Calculated shear modulus, Debye temperature and mean nearest-neighbour distance of crystals of space group C2/m that contain germanium

Using UPET with PET-OMat-S, we calculated the shear modulus, Debye temperature and mean nearest-neighbour distance of 16 crystals of space group C2/m that contain germanium. Here are the numbers.

```
crystal	shear modulus (GPa)	elastic Debye temperature (K)	mean nearest-neighbour distance (Å)
Ag2GePbS4	18	207.83	2.669
GeSn4PbTe6	21	187.97	3.128
SiGePb	21	205.67	2.527
Ge3Pb	23	210.87	2.574
Ge6Te2Se3S	25	240.23	2.760
Co2NiPtGe8	27	241.85	2.459
Ge4Sn3Se7	29	253.55	2.823
Ge5TeSe4	31	270.57	2.800
Ge6Te3Se2S	32	268.38	2.840
Ge8Se5S3	33	302.01	2.766
Si4Ge	57	527.46	2.375
Pt6Si3Ge	65	287.31	2.499
MnCr3Co4Ge4	69	415.41	2.407
WMoSi2Ge2	139	520.42	2.653
W2MoSi4Ge2	143	530.84	2.620
W3MoSi6Ge2	149	540.15	2.625
```

As a rule of thumb for this table, the higher the Debye temperature, the higher the shear modulus, although the trend is not strict. One exception is Si4Ge compared with MnCr3Co4Ge4: Si4Ge has the higher Debye temperature of the two (527.46 K against 415.41 K), yet its shear modulus is lower (57 GPa against 69 GPa). If we take only the 3 crystals that contain molybdenum, the mean Debye temperature is 530.47 K. For the rest it is 278.39 K.